Below are band gaps of 9 crystals of space group P-4m2. None of the values is measured. They were computed in GPAW with MS2. Structure relaxation used a different method: PBE. Mean atomic mass comes from the chemical formula, not from the calculations.

```
crystal	band gap (eV)	mean atomic mass (u)
NaCuH2O2	0.000	20.1
Si3C	0.000	24.1
MgZnO2	1.942	30.4
AlInP2	1.930	50.9
Ga2AsP	1.315	61.3
SiPbC2	1.080	64.8
Cd2SeS	1.030	84.0
GaAlSb2	0.672	85.1
InAlSb2	0.755	96.3
```

No clear trend links the band gap to the mean atomic mass here.